The table gives band gaps of 14 crystals that contain lithium. These are calculated values, obtained with AM05 in Quantum ESPRESSO. Structures were not relaxed in these runs. They had been relaxed earlier with PBEsol. Unlike the other columns, mean atomic mass is not a calculated value. It is set by the formula.

| crystal | mean atomic mass (u) | band gap (eV) |
|---|---|---|
| LiAlO2 (R-3m) | 16 | 6.4 |
| Li2HClO (Pnma) | 13 | 5.4 |
| Li2HSeCl (Imma) | 26 | 3.2 |
| LiNO3 (R-3c) | 14 | 3.1 |
| Li2CuBr3 (P-3m1) | 53 | 2.0 |
| Li2BiSbO6 (R3) | 44 | 1.7 |
| NaLi5Sb2 (P3m1) | 38 | 0.6 |
| NaLi5Bi2 (P3m1) | 59 | 0.5 |
| LiAu7O4 (C2/m) | 121 | 0.4 |
| LiAsSe2 (Cm) | 60 | 0.4 |
| LiTaF3 (P6_3/mmc) | 49 | 0.0 |
| Li2AgSb (Heusler) | 61 | 0.0 |
| LiNbF3 (P6_3/mmc) | 31 | 0.0 |
| Li2AgBi (Heusler) | 83 | 0.0 |

Crystals with a higher mean atomic mass mostly have a smaller band gap. Compare NaLi5Bi2 and LiNbF3. Mean atomic mass: 59 u and 31 u. Band gap: 0.5 eV and 0.0 eV. So NaLi5Bi2 has the higher mean atomic mass but the larger band gap. Compare also LiAu7O4 with LiTaF3. The mean atomic mass is higher for LiAu7O4 (121 u) than for LiTaF3 (49 u). The band gap does not follow. It is larger for LiAu7O4 (0.4 eV) than for LiTaF3 (0.0 eV). The 5 crystals that contain oxygen have a mean band gap of 3.4 eV. The others average 0.7 eV.